## Table of formation energies for crystals of space group R-3

For 17 crystals of space group R-3, we calculated the formation energies with MACE-MPA-0+D3(BJ), using MACE 0.3.16. The results are collected in the table. The mean atomic mass in the table is not a result of the calculations. It follows directly from the chemical formula.

| crystal | mean atomic mass (u) | formation energy (eV/atom) |
|---|---|---|
| GeBiTe3 | 132.88 | -0.16 |
| NaLiN2O6 | 15.39 | -1.19 |
| AlGaBi2O6 | 61.07 | -2.02 |
| Mg6TeSeO12 | 27.22 | -2.28 |
| Li2NbSbO6 | 32.45 | -2.29 |
| MgSnO3 | 38.20 | -2.35 |
| Mg3TeO6 | 29.65 | -2.39 |
| MgGeO3 | 28.99 | -2.39 |
| NaNbO3 | 32.78 | -2.61 |
| LiNbO3 | 29.57 | -2.65 |
| LuSbO3 | 68.95 | -2.67 |
| Sr2ScBiO6 | 52.52 | -2.69 |
| Na2TaNbO6 | 41.58 | -2.74 |
| Ba2LaSbO6 | 63.13 | -2.88 |
| MgSiO3 | 20.08 | -2.98 |
| YAlO3 | 32.78 | -3.41 |
| Sc2O3 | 27.58 | -3.68 |

The formation energy ranges from -3.68 eV/atom for Sc2O3 to -0.16 eV/atom for GeBiTe3. The mean atomic mass does not follow the formation energy in any clear way here. Among the crystals in the table, 3 contain tellurium. Their mean formation energy is -1.61 eV/atom, compared with -2.61 eV/atom for all others.